Substitution energy, change in volume per atom and distance to the site's neighbours of point defects in crystals that contain selenium

For each of 11 point defects in crystals that contain selenium, the table shows the substitution energy, change in volume per atom and distance to the site's neighbours. These figures were computed with PET-OMat-S, using UPET.

```
crystal	crystal structure	defect	substitution energy (eV)	change in volume (%)	mean distance to neighbours (Å)
GaCuSe2	P3m1	Sn-doped, cell of 36 atoms	0.8	1.117	2.930
Ti2SeS	Pmm2	Br-doped, +1.2% biaxial strain in the (010) plane, cell of 32 atoms	2.3	0.720	2.591
Pb2TeSe	P-1	Sb-doped, cell of 32 atoms	1.6	0.802	3.158
NbCu3Se4	P-43m	Re-doped, cell of 32 atoms	3.2	-1.638	2.424
Cd2TeSe	R3m	As-doped, cell of 28 atoms	1.5	0.011	2.623
MgSe	rock salt	Cl-doped, cell of 54 atoms	-0.3	-0.181	2.864
EuY2Se4	I-42d	Sr-doped, cell of 28 atoms	-0.1	1.851	3.161
In2TeSe	R-3m	Cl-doped, cell of 28 atoms	-0.6	1.515	3.160
Sr5TeSe4	I4/m	Sb-doped, cell of 40 atoms	2.9	1.573	3.239
AlInHgSe2S2	C2	Sb-doped, cell of 35 atoms	0.9	0.577	2.726
CdHg2Se2S	Cmc2_1	Te-doped, cell of 36 atoms	0.3	1.868	2.816
```

Where the change in volume per atom is larger, the distance to the site's neighbours is mostly larger too. Compare Br-doped Ti2SeS with Cl-doped MgSe. With 0.720 % against −0.181 %, Br-doped Ti2SeS has the larger change in volume per atom. Its distance to the site's neighbours, however, is smaller, at 2.591 Å against 2.864 Å. The mean distance to the site's neighbours is 3.045 Å for the 4 crystals that contain tellurium and 2.787 Å for all others. Among these crystals, Sb-doped Sr5TeSe4 has the largest distance to the site's neighbours (3.239 Å) and Re-doped NbCu3Se4 the smallest distance to the site's neighbours (2.424 Å).

Defect energies are for neutral defects, with atoms exchanged with the pure elements.